## Worked example: outward shift of the neighbours and maximum shift of a host atom of boron vacancies

For this exercise we take 10 boron vacancies and tabulate their outward shift of the neighbours and maximum shift of a host atom, values that were calculated with MACE-MPA-0 using MACE.

```
crystal   crystal structure                                                                defect  mean outward shift of neighbours (Å)  max. shift of a host atom (Å)
BaTiB2O6                R-3                                           B vacancy, cell of 29 atoms                                 0.068                           0.31
Ga2BAs3                P3m1                                           B vacancy, cell of 23 atoms                                -0.037                           0.54
CoNiB2                 Amm2                             B vacancy (site 2 of 2), cell of 23 atoms                                -0.052                           0.08
Al2FeB6                C2/m                             B vacancy (site 1 of 3), cell of 26 atoms                                 0.053                           0.30
Fe3CoB2                Fmm2  B vacancy, +1.6% biaxial strain in the (010) plane, cell of 23 atoms                                -0.008                           0.04
TaMo2B6              P6/mmm                             B vacancy (site 2 of 2), cell of 35 atoms                                 0.002                           0.19
TiB2                 P6/mmm                                           B vacancy, cell of 23 atoms                                 0.027                           0.03
BPO4                    I-4                                           B vacancy, cell of 29 atoms                                 0.031                           0.23
LiGeBO4                 I-4                                           B vacancy, cell of 34 atoms                                 0.001                           0.25
NbReB4                P-6m2                             B vacancy (site 1 of 6), cell of 47 atoms                                 0.104                           0.11
```

No clear connection between the maximum shift of a host atom and the outward shift of the neighbours can be read from these values.